Calculated density and volume per atom are given here for 10 crystals of space group I4/mmm. The method is revPBE, and the program is VASP. The mean atomic mass is not a calculated result. It follows from the formula.

\begin{tabular}{lrrr}
\hline
crystal & density (g/cm³) & volume per atom (Å³) & mean atomic mass (u) \\
\hline
Al2CoCu & 5.8 & 12.7 & 44 \\
Al2CoIr & 9.8 & 13.0 & 76 \\
Al2CoRu & 6.9 & 12.8 & 53 \\
YSc2AlN4 & 4.5 & 11.9 & 33 \\
YSc2GaN4 & 5.2 & 12.3 & 38 \\
Sc2AlN3 & 4.1 & 10.8 & 26 \\
NbGe2 & 7.9 & 16.8 & 79 \\
Pt2Si & 14.5 & 16.0 & 139 \\
Ti2Pd & 6.8 & 16.5 & 67 \\
YSc2InN4 & 5.6 & 13.0 & 44 \\
\hline
\end{tabular}

At 16.8 Å³, NbGe2 has the largest volume per atom in the table. At the other end stands Sc2AlN3, with 10.8 Å³. In most pairs of crystals, the one with the higher mean atomic mass also has the larger volume per atom. The tendency fails for Al2CoRu and YSc2InN4. The mean atomic mass is 53 u for Al2CoRu and 44 u for YSc2InN4. The volume per atom is 12.8 Å³ for Al2CoRu and 13.0 Å³ for YSc2InN4, so that of Al2CoRu is smaller. In the series YSc2AlN4 11.9 Å³, YSc2GaN4 12.3 Å³, YSc2InN4 13.0 Å³, one element moves down a group. The volume per atom grows with every step. In the table, 5 crystals contain aluminium. Their mean volume per atom is 12.2 Å³, against 14.9 Å³ for the rest.

A calculated crystal need not be one that can be made. Several of these exist only on paper.